Here are the calculated densities of states near the Fermi level of 13 crystals of two elements. Method: PBEsol, run in FLEUR. The structures were relaxed beforehand with r2SCAN. The column with mean atomic mass needs no calculation. The formula fixes it.

| crystal | mean atomic mass (u) | DOS within 0.2 eV of the Fermi level (states/eV per atom) |
|---|---|---|
| LuBi (rock salt) | 192 | 0.15 |
| Cu7Ag (P-6m2) | 69 | 0.35 |
| Al2Mo (Cmmm) | 50 | 0.72 |
| MoB (Cmcm) | 53 | 0.45 |
| NbN (zinc blende) | 53 | 0.70 |
| ZrTe (Pnma) | 109 | 0.43 |
| Ti3Sn (Cu3Au type) | 66 | 1.50 |
| CaZn2 (P6/mmm) | 57 | 0.67 |
| TiSi2 (I4/mmm) | 35 | 0.75 |
| La2Hg (P6_3/mmc) | 159 | 1.40 |
| Li2Ga (Cmcm) | 28 | 0.23 |
| Mo3C2 (P6_3/mmc) | 62 | 0.60 |
| Cu3Pt (I4/mmm) | 96 | 0.34 |

Knowing the mean atomic mass of a crystal here does not tell much about its density of states near the Fermi level. Ti3Sn has the highest density of states near the Fermi level, at 1.50 states/eV per atom. LuBi has the lowest density of states near the Fermi level, at 0.15 states/eV per atom.